Crystals that contain phosphorus, calculated mean nearest-neighbour distance and effective electron mass

This entry records mean nearest-neighbour distance and effective electron mass for 10 crystals that contain phosphorus. None of the values are measured: each comes from a PBE calculation in SIESTA.

\begin{tabular}{lrrr}
\hline
crystal & structure & mean nearest-neighbour distance (Å) & electron mass (mₑ) \\
\hline
Ca2MgP2O8 & R-3m & 1.71 & 0.454 \\
Al2In3Sb2P3 & Cm & 2.52 & 0.055 \\
SrLi2MgP2O8 & P-3 & 1.75 & 0.472 \\
B4PN3 & Cm & 1.64 & 0.448 \\
AlGaInP3 & P3m1 & 2.44 & 0.118 \\
Al3Ga2InP6 & Cm & 2.41 & 0.163 \\
NaPN2 & I-42d & 1.86 & 0.946 \\
CdAgPO4 & Cmcm & 1.79 & 0.328 \\
CaMg2P2O8 & R3m & 1.69 & 0.425 \\
Al5Ga2InAs6P2 & Pm & 2.46 & 0.091 \\
\hline
\end{tabular}

Of the crystals listed, NaPN2 has the largest effective electron mass, at 0.946 mₑ, whilst Al2In3Sb2P3 has the smallest, at 0.055 mₑ. There is a general tendency in the table for a larger mean nearest-neighbour distance to go with a smaller effective electron mass, although it does not hold for every pair.

It does not hold for NaPN2 against CaMg2P2O8: mean nearest-neighbour distance 1.86 Å against 1.69 Å, but effective electron mass 0.946 mₑ against 0.425 mₑ, so the effective electron mass of NaPN2 is larger. Taking only the 4 crystals that contain indium gives a mean effective electron mass of 0.107 mₑ. The rest of the table gives 0.512 mₑ. A caution: some of these crystals exist only on paper, and calculations like these cannot show whether they can be made.